On the formation energy, mean nearest-neighbour distance, effective hole mass and band gap of crystals that contain phosphorus

For 8 crystals that contain phosphorus, the table gives the formation energy, mean nearest-neighbour distance, effective hole mass and band gap. The values come from calculations with optB88-vdW, carried out in SIESTA.

```
crystal            formation energy (eV/atom)  mean nearest-neighbour distance (Å)  hole mass (mₑ)  band gap (eV)
Zn2AlPN4 (I-4)                        -1.0378                                 1.80            1.17           3.06
ScZn2PN4 (I-4)                        -1.0885                                 1.83            1.40           2.38
GaAlP2 (P-4m2)                        -0.5887                                 2.39            0.27           1.58
Al5As3P2 (R3m)                        -0.6752                                 2.43            0.30           1.55
AlGa2P3 (P6_3mc)                      -0.5170                                 2.40            0.27           1.38
B6AsP5 (Cm)                           -0.3880                                 1.99            0.29           1.36
Ga6AsP5 (Cm)                          -0.4021                                 2.41            0.18           1.12
La2CdP2Te (P-6m2)                     -1.0140                                 2.74            0.49           1.10
```

Among these crystals, ScZn2PN4 reaches the largest effective hole mass. The crystal with the smallest effective hole mass is Ga6AsP5. Crystals with a higher formation energy tend to have a smaller effective hole mass. The tendency does not hold for B6AsP5 and GaAlP2. Although the formation energy is higher for B6AsP5, at -0.3880 eV/atom compared with -0.5887 eV/atom, its effective hole mass of 0.29 mₑ is larger than the 0.27 mₑ of GaAlP2. A calculation of this kind does not prove that a crystal can be made. Some of the crystals here exist only on paper.